### Crystals of two elements: elastic constant C12 and Young's modulus

Below are calculated values of the elastic constant C12 and Young's modulus for 16 crystals of two elements. The method throughout was PET-OMAD-S, run in UPET 0.3.1.

| crystal | structure | C12 (GPa) | Young's modulus (GPa) |
|---|---|---|---|
| TaNi2 | I4/mmm | 230.9 | 192.9 |
| NbW4 | I4/mmm | 195.3 | 273.6 |
| OsSi | P2_13 | 186.4 | 174.6 |
| Ta7W | Im-3m | 174.8 | 71.1 |
| Ta3Pt | Pm-3n | 127.1 | 257.9 |
| SiC | rock salt | 122.4 | 622.7 |
| Cu3As | Cu3Au type | 102.3 | 94.0 |
| Ga2Se3 | R-3c | 68.5 | 45.2 |
| CdS | wurtzite | 52.2 | 45.6 |
| TiAl4 | I4/mmm | 47.4 | 98.9 |
| HgAs2 | I4_122 | 31.4 | 44.3 |
| GaAs | rock salt | 30.7 | 65.7 |
| Na2O | Pn-3m | 30.0 | 45.8 |
| GeS | R3m | 28.9 | 78.1 |
| BaBr2 | P-62m | 27.4 | 31.9 |
| RbCl | rock salt | 5.6 | 21.5 |

Where the elastic constant C12 is higher, the Young's modulus is mostly higher as well, though not in every case. It does not hold for Ga2Se3 against GeS: elastic constant C12 68.5 GPa against 28.9 GPa, but Young's modulus 45.2 GPa against 78.1 GPa, so the Young's modulus of Ga2Se3 is lower. The highest elastic constant C12 in the table belongs to TaNi2 (230.9 GPa), and the lowest to RbCl (5.6 GPa). Of the crystals listed, 3 contain tantalum. Their mean elastic constant C12 is 177.6 GPa, whilst the others come to 71.4 GPa.